Crystals that contain oxygen: calculated minimum direct gaps

The table below lists the minimum direct gaps of 10 crystals that contain oxygen, calculated with PBE0@PBE in GPAW 26.7.0. The structures were not relaxed with the method used for these calculations. They come from an earlier relaxation with r2SCAN. Keep in mind that the mean atomic mass is taken from the formula and is not an output of the calculations.

| crystal | structure | minimum direct gap (eV) | mean atomic mass (u) |
|---|---|---|---|
| Zr3HfO8 | P1 | 6.852 | 48 |
| Rb2CO3 | P6_3/mcm | 6.459 | 38 |
| Sr2Ca2As2O | Cmm2 | 2.836 | 60 |
| CaO2 | I4/mmm | 6.101 | 24 |
| BaMgC2O6 | R-3m | 7.068 | 28 |
| LaPb2BiO6 | R-3 | 3.625 | 86 |
| SnPbO3 | cubic perovskite | 5.057 | 75 |
| TaNbAl2O8 | P2 | 6.269 | 38 |
| Sr2ZnWO6 | Fm-3m | 5.626 | 52 |
| Ba2YTaO6 | Fm-3m | 5.917 | 64 |

Sorting the table by mean atomic mass shows the minimum direct gap mostly decreasing as the mean atomic mass increases. Zr3HfO8 goes against the trend when set beside CaO2. Its mean atomic mass is higher, 48 u against 24 u, while its minimum direct gap is larger, 6.852 eV against 6.101 eV.

Likewise, SnPbO3 has a higher mean atomic mass than Sr2Ca2As2O (75 u and 60 u), and yet the minimum direct gap is larger for SnPbO3, with 5.057 eV as opposed to 2.836 eV for Sr2Ca2As2O. The largest minimum direct gap in the table, 7.068 eV, is found for BaMgC2O6. At the other end, Sr2Ca2As2O has the smallest minimum direct gap, 2.836 eV.

A calculation of this type does not establish that a crystal can be made, and several of the crystals here exist only on paper.